Density of states near the Fermi level and formation energy of crystals of space group I4/mmm that contain arsenic

Calculated data: density of states near the Fermi level and formation energy of 8 crystals of space group I4/mmm that contain arsenic. Method: PBEsol. Program: VASP.

| crystal | DOS within 0.2 eV of the Fermi level (states/eV per atom) | formation energy (eV/atom) |
|---|---|---|
| Al3InAs4 | 0.485 | -0.16 |
| LaNi2As2 | 0.413 | -0.89 |
| BaAg2As2 | 0.413 | -0.50 |
| CaHg2As2 | 0.406 | -0.30 |
| SrHg2As2 | 0.402 | -0.37 |
| BaHg2As2 | 0.377 | -0.43 |
| Sc2Ga2As3N | 0.191 | -0.66 |
| Mg2ZnAs2 | 0.188 | -0.25 |

The density of states near the Fermi level of Al3InAs4 is 0.485 states/eV per atom, the highest here. The density of states near the Fermi level of Mg2ZnAs2 is 0.188 states/eV per atom, the lowest here. Density of states near the Fermi level says little about formation energy in this set. No clear pattern shows.